### Crystals of space group P-3m1: volume per atom and density

Values of volume per atom and density are given for 16 crystals of space group P-3m1. All were obtained from PBE calculations performed with VASP.

| crystal | volume per atom (Å³) | density (g/cm³) |
|---|---|---|
| Li3H8 | 8.0 | 0.55 |
| BeC2 | 6.5 | 2.80 |
| Sr2V | 39.4 | 3.18 |
| Mg2Br3 | 29.2 | 3.27 |
| Na2Te2H | 28.9 | 3.48 |
| Sr2I | 45.8 | 3.65 |
| Zn3Cl2 | 22.1 | 4.01 |
| Mg5NiTe6 | 25.5 | 5.13 |
| InAs2 | 23.4 | 6.26 |
| Ga2SnO | 17.5 | 6.50 |
| PrCuAs2 | 21.7 | 6.78 |
| Bi3As2 | 30.1 | 8.59 |
| PtMo2Te2 | 22.2 | 9.59 |
| Zr2Ta3O2 | 15.5 | 11.60 |
| Hf4C | 18.9 | 12.74 |
| TiW2 | 16.6 | 13.84 |

Among the crystals listed, the density gives no clear indication of the volume per atom. The relation used is density = 1.6605 × (mean atomic mass / volume per atom), where the mass is in u, the volume in Å³ and the density in g/cm³.